Computed elastic constant C11 and Drude plasma energy across crystals that contain molybdenum

For 10 crystals that contain molybdenum, the elastic constant C11 and Drude plasma energy were calculated with r2SCAN using the unnamed plane-wave code. The results are given below.

| crystal | C11 (GPa) | Drude plasma energy (eV) |
|---|---|---|
| TiTaMoP3 (P3m1) | 265.2 | 2.048 |
| TiMoN (I4_1md) | 437.2 | 3.243 |
| NbMoCN (P3m1) | 506.1 | 3.454 |
| W2MoC3 (P-6m2) | 696.3 | 3.493 |
| Mo2SiP (P-6m2) | 320.0 | 4.439 |
| Nb2RuMo (P4/mmm) | 425.5 | 4.475 |
| TaWMoP3 (P3m1) | 342.7 | 4.523 |
| TiMo2 (CdI2 type) | 305.6 | 5.969 |
| TiMo2 (I4/mmm) | 410.2 | 6.151 |
| TaMo2 (I4/mmm) | 452.3 | 6.951 |

No consistent relation between the Drude plasma energy and the elastic constant C11 is apparent here. NbMoCN and W2MoC3 match closely in Drude plasma energy (3.454 eV, 3.493 eV) but not in elastic constant C11 (506.1 GPa, 696.3 GPa).